The following table covers 6 crystals that contain selenium. It shows their calculated effective hole mass, minimum direct gap and effective electron mass, obtained with HLE16 in VASP. A different method, r2SCAN, was used to relax the structures first. The mean atomic mass follows from the formula alone. No calculation of the crystal is needed for it.

```json
[
  {"crystal": "Mg3ZnSe4 (P-43m)", "mean atomic mass (u)": 56.8, "hole mass (mₑ)": 0.7, "minimum direct gap (eV)": 3.47, "electron mass (mₑ)": 0.27},
  {"crystal": "Zn3CdSeS3 (P3m1)", "mean atomic mass (u)": 60.5, "hole mass (mₑ)": 0.6, "minimum direct gap (eV)": 2.79, "electron mass (mₑ)": 0.26},
  {"crystal": "Zn3HgSeS3 (P3m1)", "mean atomic mass (u)": 71.5, "hole mass (mₑ)": 0.7, "minimum direct gap (eV)": 2.07, "electron mass (mₑ)": 0.25},
  {"crystal": "AlGaCu2Te2Se2 (C2)", "mean atomic mass (u)": 79.6, "hole mass (mₑ)": 0.5, "minimum direct gap (eV)": 1.37, "electron mass (mₑ)": 0.19},
  {"crystal": "BaSe3 (P4/mbm)", "mean atomic mass (u)": 93.6, "hole mass (mₑ)": 1.1, "minimum direct gap (eV)": 1.28, "electron mass (mₑ)": 0.52},
  {"crystal": "BaSe3 (Cmcm)", "mean atomic mass (u)": 93.6, "hole mass (mₑ)": 1.2, "minimum direct gap (eV)": 1.10, "electron mass (mₑ)": 0.62}
]
```

- Most crystals with a larger effective electron mass also have a larger effective hole mass. This is a tendency, not a strict rule.
- Zn3CdSeS3 and Zn3HgSeS3 go against this tendency. Zn3CdSeS3 has the larger effective electron mass of the two (0.26 mₑ and 0.25 mₑ), but its effective hole mass of 0.6 mₑ is smaller than that of Zn3HgSeS3, which is 0.7 mₑ.
- It helps to look at a subset. Among the crystals, 3 contain zinc. Their mean effective hole mass is 0.7 mₑ, against 0.9 mₑ for the remaining ones.
- BaSe3 (Cmcm) has the largest effective hole mass in the table, 1.2 mₑ. At the other end, AlGaCu2Te2Se2 has the smallest effective hole mass, 0.5 mₑ.